In this example, Quantum ESPRESSO 7.5 and PBE were used to calculate the minimum optical phonon frequency, maximum zone-centre phonon frequency without LO shift and effective electron mass for 14 crystals that contain oxygen, and the results are collected in the table below.

```
crystal       structure  min. optical phonon at Γ (cm⁻¹)  max. phonon at Γ, no LO shift (cm⁻¹)  electron mass (mₑ)
Al2O3               R-3                            263.7                                   710                0.38
KNaO       half-Heusler                            159.0                                   236                0.36
Li2TaSbO6            R3                            157.0                                   815                0.68
Y2O3              P-3m1                            133.2                                   485                0.80
LiCdPO4             I-4                            130.9                                   970                0.57
GaInO3              R32                            123.1                                   600                0.17
MgSiO3             C2/c                            116.2                                  1036                0.43
SnO2               Pa-3                             99.7                                   609                0.11
InGaZnO4            R3m                             85.4                                   600                0.18
Li2HIO             Pnma                             30.2                                  3561                0.42
Ba2TeO             R-3m                             17.4                                   213                0.43
KBiO2              R-3m                            -66.5                                   385                0.35
RbBiO2             R-3m                            -75.7                                   378                0.34
KLi7O4            P-43m                           -127.4                                   601                0.59
```

The largest effective electron mass belongs to Y2O3, at 0.80 mₑ. At the other end sits SnO2, whose effective electron mass of 0.11 mₑ is the smallest in the table. Comparing maximum zone-centre phonon frequency without LO shift and effective electron mass in this table, no clear relation between the two appears.

In this table, a negative phonon frequency stands for an imaginary frequency. An imaginary frequency tells us that the structure is not stable in this form.